### Calculated surface energy, mean nearest-neighbour distance and minimum direct gap of films that contain silver

I calculated the surface energy, mean nearest-neighbour distance and minimum direct gap of 17 films that contain silver with PBEsol in VASP 6.6.1 and list the results in the table below.

```
crystal          crystal structure    film  surface energy (J/m²)  mean nearest-neighbour distance (Å)  minimum direct gap (eV)
AlAgO2(11-20)                 R-3m   4.3 Å                   1.48                               1.8667                     1.50
TiAg4S4(100)                 I-42m  11.8 Å                   0.54                               2.3571                     0.91
BaAg2S2(11-20)               P-3m1   8.6 Å                   0.48                               2.6122                     1.07
Ag4TeSe(010)                    Pc   8.7 Å                   0.47                               2.6134                     0.48
ScAgS2(11-20)                  R3m   3.7 Å                   0.46                               2.4263                     2.05
InAgSe2(11-20)                R-3m   7.9 Å                   0.45                               2.4549                     2.22
CuAgS(100)                    Cmcm   5.8 Å                   0.38                               2.2540                     1.64
AgAsO2(001)                     C2  12.6 Å                   0.33                               1.8990                     2.32
AgI(110)                 rock salt  12.7 Å                   0.28                               2.8772                     0.75
BaTiAg2Se4(001)               I222   8.4 Å                   0.25                               2.5490                     1.21
AgBiPI(11-20)                  R3m   8.1 Å                   0.24                               2.5402                     1.03
Ag2Se(100)                    Cmcm   9.2 Å                   0.24                               2.5317                     1.36
TaAgS3(001)                   Pnma  12.3 Å                   0.17                               2.3611                     0.39
Ag2GeS3(100)                Cmc2_1  17.5 Å                   0.17                               2.2954                     0.91
GaAgTeSe(11-20)               P3m1   5.8 Å                   0.00                               2.5080                     1.24
AgCl(10-10)               wurtzite  14.6 Å                   0.00                               2.4934                     1.42
GaAgO2(11-20)                 P3m1   7.8 Å                  -0.06                               1.9246                     0.90
```

I find the highest surface energy for AlAgO2(11-20) and the lowest for GaAgO2(11-20), at 1.48 J/m² and -0.06 J/m² respectively. I find no clear relation between the minimum direct gap and the surface energy in this set.